## Calculated lattice parameter a and band gap for crystals of space group I-43m that contain selenium

The table lists lattice parameter a and band gap for 8 crystals of space group I-43m that contain selenium. All values were calculated with r2SCAN in VASP.

```json
[
  {"crystal": "Na3PSe4", "a (Å)": 7.30, "band gap (eV)": 1.5},
  {"crystal": "TaTl3Se4", "a (Å)": 7.98, "band gap (eV)": 2.6},
  {"crystal": "VTl3Se4", "a (Å)": 7.82, "band gap (eV)": 1.8},
  {"crystal": "VCu3Se4", "a (Å)": 6.61, "band gap (eV)": 0.0},
  {"crystal": "Na3AsSe4", "a (Å)": 7.36, "band gap (eV)": 0.9},
  {"crystal": "VAg3Se4", "a (Å)": 6.98, "band gap (eV)": 0.2},
  {"crystal": "Na3VSe4", "a (Å)": 7.34, "band gap (eV)": 0.9},
  {"crystal": "Na3SbSe4", "a (Å)": 7.49, "band gap (eV)": 1.4}
]
```

There is a tendency here. Crystals with a larger band gap usually have a larger lattice parameter a. Na3PSe4 goes against this: its band gap is larger than that of Na3AsSe4 (1.5 eV against 0.9 eV), yet its lattice parameter a is smaller (7.30 Å against 7.36 Å). Down one group: Na3PSe4 1.5 eV, Na3AsSe4 0.9 eV, Na3SbSe4 1.4 eV. The band gap does not change in one direction.